# Net spin moment per atom, density of states near the Fermi level and degree of spin polarisation near the Fermi level across crystals of space group C2/m

The net spin moment per atom, density of states near the Fermi level and degree of spin polarisation near the Fermi level of 7 crystals of space group C2/m were calculated with PBEsol in SIESTA and are gathered in the table that follows. Structural relaxation was done separately, with PBE, prior to the calculations reported here.

```
crystal	net moment per atom (μB)	DOS within 0.2 eV of the Fermi level (states/eV per atom)	degree of spin polarisation (%)
MnNi2Pt	1.3	1.14	50
NiPt	0.6	1.53	63
Fe2Ni3	1.4	1.00	67
MnCoNi6	1.1	1.33	63
Co3Ru	1.0	1.68	15
Sr2ZrRuO6	0.2	0.27	95
FeCo3	1.9	0.95	66
```

At 1.68 states/eV per atom, the density of states near the Fermi level of Co3Ru is the highest listed, whereas that of Sr2ZrRuO6, at 0.27 states/eV per atom, is the lowest. Sorting the table by density of states near the Fermi level shows the degree of spin polarisation near the Fermi level changing in the opposite direction in most cases, if not in all. Among the crystals that break the pattern are NiPt and MnNi2Pt, where a higher density of states near the Fermi level for NiPt (1.53 states/eV per atom against 1.14 states/eV per atom) goes with a higher degree of spin polarisation near the Fermi level (63 % against 50 %).